Listed below are 8 point defects in crystals that contain selenium together with their distance to the site's neighbours, maximum gap near the Fermi level and maximum atomic spin moment, as calculated with PBEsol using GPAW.

| crystal | crystal structure | defect | mean distance to neighbours (Å) | max. gap near the Fermi level (eV) | max. spin moment of an atom (μB) |
|---|---|---|---|---|---|
| W2Mo2Se3S5 | – | 11.1% I, sheet | 2.8500 | 1.23 | 0.47 |
| Al2SeS | – | 7.14% Cd, sheet | 2.5644 | 1.44 | 0.08 |
| Rb2TeSe4 | C2/m | 25% Nb | 2.4854 | 0.28 | 0.65 |
| Al2GaInSe6 | P1 | 25% Ti | 2.4464 | 0.92 | 0.63 |
| HfSeS | – | 8.33% P, sheet | 2.4952 | 0.68 | 0.06 |
| Zn2SeS | P-4m2 | 25% Mn | 2.4257 | 0.93 | 4.07 |
| LiIn2CuSe4 | I-4 | 25% Ti | 2.4582 | 0.75 | 0.63 |
| NbCu3Se4 | P-43m | Re-doped, cell of 32 atoms | 2.4016 | 0.74 | 0.98 |

A crystal with a larger distance to the site's neighbours usually has a smaller maximum atomic spin moment, with some exceptions. W2Mo2Se3S5 with 11.1% I and HfSeS with 8.33% P run against this tendency. W2Mo2Se3S5 with 11.1% I has the larger distance to the site's neighbours of the two (2.8500 Å and 2.4952 Å), while its maximum atomic spin moment is larger (0.47 μB and 0.06 μB). Of all entries, W2Mo2Se3S5 with 11.1% I shows the largest distance to the site's neighbours and Re-doped NbCu3Se4 the smallest, with values of 2.8500 Å and 2.4016 Å.